# Table of outward shift of the neighbours, defect formation energy and maximum shift of a host atom: point defects in crystals that contain indium

This table holds outward shift of the neighbours, defect formation energy and maximum shift of a host atom of 9 point defects in crystals that contain indium. Each value is a PBE result from the unnamed code.

| crystal | crystal structure | defect | mean outward shift of neighbours (Å) | defect formation energy (eV) | max. shift of a host atom (Å) |
|---|---|---|---|---|---|
| ScIn2N3 | Cmc2_1 | Sc vacancy, cell of 23 atoms | 0.30 | 9.55 | 0.326 |
| In2CdO4 | spinel | O vacancy, cell of 27 atoms | -0.07 | 3.48 | 0.315 |
| Ga3InSb4 | Amm2 | Sb vacancy (next to 4 Ga), cell of 31 atoms | -0.03 | 2.77 | 0.574 |
| InPt5Pb | P4/mmm | In vacancy, cell of 27 atoms | -0.10 | 2.49 | 0.108 |
| AlGa2In3As3P3 | P31m | In-on-P antisite, cell of 36 atoms | 0.17 | 2.29 | 0.254 |
| In4SbAsP2 | Amm2 | As-on-In antisite (next to 2 P and 2 Sb), cell of 32 atoms | -0.04 | 1.25 | 0.118 |
| Mg3ZnIn2 | P-62m | In vacancy, cell of 35 atoms | -0.08 | 0.52 | 0.139 |
| GaIn2B3P3N3 | P31m | Ga-on-In antisite, cell of 36 atoms | -0.13 | -0.94 | 0.130 |
| AlGaIn5N7 | R3m | Al-on-In antisite (site 3 of 5), cell of 42 atoms | -0.21 | -2.87 | 0.249 |

The table shows a tendency: a higher defect formation energy goes mostly with a larger outward shift of the neighbours. The tendency does not always hold. For the O vacancy in In2CdO4, the defect formation energy is higher than for the In-on-P antisite in AlGa2In3As3P3 (3.48 eV against 2.29 eV), and still its outward shift of the neighbours is smaller (-0.07 Å against 0.17 Å). Also against the tendency: the In vacancy in InPt5Pb has a higher defect formation energy than the As-on-In antisite in In4SbAsP2 (2.49 eV and 1.25 eV), while its outward shift of the neighbours is smaller (-0.10 Å and -0.04 Å). Of the crystals listed, 4 contain gallium. For them the defect formation energy averages 0.31 eV. The remaining crystals average 3.46 eV. Each defect is neutral, and its energy counts atoms exchanged with the pure elements.